We start with 8 point defects in crystals that contain oxygen. Their outward shift of the neighbours, maximum shift of a host atom and defect formation energy were calculated with SevenNet-l3i5+D3(BJ) in SevenNet, and the table shows the results.

```
crystal,crystal structure,defect,mean outward shift of neighbours (Å),max. shift of a host atom (Å),defect formation energy (eV)
Ti3Zn2O8,R-3m,"Zn-on-Ti antisite, cell of 26 atoms",0.1,0.17,8.009
ScGa3O6,Cm,"Ga vacancy (site 1 of 3), cell of 29 atoms",0.2,0.30,8.374
KCaCO3F,P-6m2,"K vacancy, cell of 27 atoms",0.1,0.27,4.365
CeSO,P3m1,"Ce vacancy (4-fold site), cell of 35 atoms",0.2,2.17,8.103
GeSnO4,P2/c,"Ge vacancy, cell of 23 atoms",0.1,0.28,11.773
Na2HgO2,I4/mmm,"Na-on-Hg antisite, cell of 25 atoms",0.1,0.11,0.196
La2LuY3O9,P3m1,"Y vacancy (site 3 of 3), cell of 44 atoms",0.3,0.80,12.377
Y2O3,Ia-3,"Y vacancy (site 1 of 2), cell of 39 atoms",0.2,0.31,14.062
```

The maximum shift of a host atom follows the outward shift of the neighbours fairly well here. In most pairs of crystals, the one with the larger outward shift of the neighbours also has the larger maximum shift of a host atom. Not every pair follows this pattern. Compare the Y vacancy in La2LuY3O9 and the Ce vacancy in CeSO: the Y vacancy in La2LuY3O9 has the larger outward shift of the neighbours, 0.3 Å to 0.2 Å, and still its maximum shift of a host atom, 0.80 Å, is smaller than the 2.17 Å of the Ce vacancy in CeSO. The maximum shift of a host atom ranges from 0.11 Å for the Na-on-Hg antisite in Na2HgO2 up to 2.17 Å for the Ce vacancy in CeSO.